Calculated maximum gap near the Fermi level and maximum atomic spin moment: point defects in crystals that contain gallium

This table covers 9 point defects in crystals that contain gallium. For each crystal it gives maximum gap near the Fermi level and maximum atomic spin moment, as calculated with HSEsol in the unnamed code. The crystal structures had been relaxed beforehand with PBE.

```
crystal     crystal structure                                                                         defect  max. gap near the Fermi level (eV)  max. spin moment of an atom (μB)
Ga4As3P                   R3m           Fe-doped, −0.5% biaxial strain in the (0001) plane, cell of 32 atoms                               0.458                              3.68
GaInN2                    R3m                                                   In vacancy, cell of 27 atoms                               0.867                              0.66
GaIn3N4                 P-43m                                                   In vacancy, cell of 31 atoms                               0.308                              0.55
Sc3AlGa2N6                 Cm                                                      C-doped, cell of 36 atoms                               1.728                              0.39
AlGa4InN6                  Cm                                                      C-doped, cell of 36 atoms                               1.603                              0.31
Sr2VGaO6                Fm-3m                                                      F-doped, cell of 40 atoms                               2.263                              0.29
ScGaO3                     Cm                                              Cu interstitial, cell of 31 atoms                               1.396                              0.24
GaN                  wurtzite  Ga-on-N antisite, +0.75% biaxial strain in the (0001) plane, cell of 36 atoms                               0.976                              0.23
Sc2GaInO6                  Cm                                                      F-doped, cell of 30 atoms                               3.040                              0.18
```

The table shows a tendency. As the maximum gap near the Fermi level grows, the maximum atomic spin moment mostly falls. Compare C-doped Sc3AlGa2N6 with the Ga-on-N antisite in GaN. The maximum gap near the Fermi level of C-doped Sc3AlGa2N6 is larger: 1.728 eV against 0.976 eV. The maximum atomic spin moment of C-doped Sc3AlGa2N6 is larger: 0.39 μB against 0.23 μB. Of the crystals in the table, Fe-doped Ga4As3P has the largest maximum atomic spin moment, at 3.68 μB. The smallest maximum atomic spin moment belongs to F-doped Sc2GaInO6, at 0.18 μB.